Calculated maximum atomic spin moment, volume per atom and density of crystals of space group Immm

Calculations with PBEsol in VASP gave maximum atomic spin moment, volume per atom and density for 16 crystals of space group Immm. The results are listed below. No calculation is needed for the mean atomic mass. The formula gives it.

| crystal | max. spin moment of an atom (μB) | volume per atom (Å³) | density (g/cm³) | mean atomic mass (u) |
|---|---|---|---|---|
| NbVSn2O8 | 1.7 | 11.61 | 6.072 | 42.4 |
| Ti4CrN5 | 2.1 | 9.13 | 5.703 | 31.3 |
| LiCo2CuO8 | 0.9 | 9.09 | 4.814 | 26.4 |
| Hf3V2N5 | 1.1 | 10.27 | 11.436 | 70.7 |
| Mg2NiO3 | 1.4 | 9.12 | 4.713 | 25.9 |
| Fe2NiCu2 | 2.5 | 11.11 | 8.892 | 59.5 |
| Eu2MgO3 | 6.6 | 13.59 | 7.659 | 62.7 |
| Fe3Co | 2.6 | 11.01 | 8.537 | 56.6 |
| Co4Ni | 1.6 | 10.36 | 9.438 | 58.9 |
| MnNi5PtRu | 3.4 | 11.75 | 11.386 | 80.6 |
| Al2InFe3Co6 | 2.7 | 11.67 | 8.184 | 57.5 |
| CrGe2SeS2 | 3.5 | 18.51 | 5.090 | 56.7 |
| Co2Ni5 | 1.6 | 10.36 | 9.415 | 58.8 |
| Co2Pd | 1.7 | 11.94 | 10.396 | 74.8 |
| NbV3O8 | 1.3 | 10.19 | 5.075 | 31.1 |
| Fe2MoB4 | 0.7 | 8.10 | 7.344 | 35.8 |

Eu2MgO3 has the largest maximum atomic spin moment in the table, 6.6 μB. The smallest maximum atomic spin moment belongs to Fe2MoB4, with 0.7 μB. Where the maximum atomic spin moment is larger, the volume per atom is mostly larger too. Ti4CrN5 and Co4Ni break the trend. The maximum atomic spin moment is larger for Ti4CrN5 (2.1 μB) than for Co4Ni (1.6 μB). The volume per atom is smaller for Ti4CrN5 (9.13 Å³) than for Co4Ni (10.36 Å³).